**Crystals that contain copper: calculated density and volume per atom**

The following table reports calculated density and volume per atom for 11 crystals that contain copper, obtained with PBE in CP2K. The mean atomic mass is included for reference and is fixed by the formula, independent of the calculations.

```json
[
  {"crystal": "Cr3CuN", "structure": "Pm-3m", "mean atomic mass (u)": 46.7, "density (g/cm³)": 7.12, "volume per atom (Å³)": 10.9},
  {"crystal": "ZnCdCu2O4", "structure": "P4/mmm", "mean atomic mass (u)": 46.1, "density (g/cm³)": 6.93, "volume per atom (Å³)": 11.0},
  {"crystal": "ScInCu2O4", "structure": "P2/m", "mean atomic mass (u)": 43.9, "density (g/cm³)": 5.26, "volume per atom (Å³)": 13.8},
  {"crystal": "AlCu", "structure": "P-1", "mean atomic mass (u)": 45.3, "density (g/cm³)": 5.30, "volume per atom (Å³)": 14.2},
  {"crystal": "CuAu", "structure": "P4/mmm", "mean atomic mass (u)": 130.3, "density (g/cm³)": 14.42, "volume per atom (Å³)": 15.0},
  {"crystal": "Al8Cu3Rh", "structure": "C2", "mean atomic mass (u)": 42.5, "density (g/cm³)": 4.65, "volume per atom (Å³)": 15.2},
  {"crystal": "Mg2Cu4SiSn", "structure": "P-3m1", "mean atomic mass (u)": 56.2, "density (g/cm³)": 5.87, "volume per atom (Å³)": 15.9},
  {"crystal": "AlInCu2", "structure": "P2/m", "mean atomic mass (u)": 67.2, "density (g/cm³)": 6.80, "volume per atom (Å³)": 16.4},
  {"crystal": "Cu2ZnSnS4", "structure": "I-4", "mean atomic mass (u)": 54.9, "density (g/cm³)": 4.41, "volume per atom (Å³)": 20.7},
  {"crystal": "Hf5CuSn3", "structure": "P6_3/mcm", "mean atomic mass (u)": 145.8, "density (g/cm³)": 11.56, "volume per atom (Å³)": 20.9},
  {"crystal": "HfZnCu2Se4", "structure": "I-4", "mean atomic mass (u)": 85.9, "density (g/cm³)": 5.99, "volume per atom (Å³)": 23.8}
]
```

In general, the mean atomic mass increases with the density, so that a higher density mostly goes along with a higher mean atomic mass. This trend is not without exceptions. Cr3CuN has a higher density than HfZnCu2Se4 (7.12 g/cm³ against 5.99 g/cm³), yet its mean atomic mass is lower (46.7 u against 85.9 u). The lower density of HfZnCu2Se4 despite its heavier atoms follows from the room they occupy: the volume per atom is 23.8 Å³, against 10.9 Å³ for Cr3CuN. As density equals the mean atomic mass divided by the volume per atom, the larger volume outweighs the larger mass. The density ranges from 4.41 g/cm³ for Cu2ZnSnS4 to 14.42 g/cm³ for CuAu.